**Mean nearest-neighbour distance and shear modulus for crystals of space group Imm2**

This table gives the mean nearest-neighbour distance and shear modulus of 12 crystals of space group Imm2. The values come from SevenNet-0+D3(BJ) calculations run in SevenNet 0.13.0.

```
crystal     mean nearest-neighbour distance (Å)  shear modulus (GPa)
In5Sb4As                                   2.76                   12
Al2InSb3                                   2.69                   14
Al2InAs3                                   2.48                   25
WMo3Se2S6                                  2.43                   27
Al2InP3                                    2.39                   32
Al2Ga2InP5                                 2.38                   28
Zn5SeS4                                    2.34                   29
TaNbN2                                     2.22                  156
BaSrCuO3                                   2.17                   46
ZnCd2O3                                    2.07                   22
Zr2SiSnO8                                  1.92                   81
Ti2SiSnO8                                  1.87                  101
```

Among these crystals, the mean nearest-neighbour distance is largest for In5Sb4As (2.76 Å). It is smallest for Ti2SiSnO8 (1.87 Å). The mean nearest-neighbour distance mostly falls as the shear modulus rises. Crystals with a higher shear modulus usually show a smaller mean nearest-neighbour distance. Al2InP3 and ZnCd2O3 form an exception. The shear modulus of Al2InP3 is 32 GPa, against 22 GPa for ZnCd2O3. The mean nearest-neighbour distance of Al2InP3 is 2.39 Å, which is larger than the 2.07 Å of ZnCd2O3. In the series Al2InP3 2.39 Å, Al2InAs3 2.48 Å, Al2InSb3 2.69 Å, only one element changes, moving down its group. The mean nearest-neighbour distance increases every time.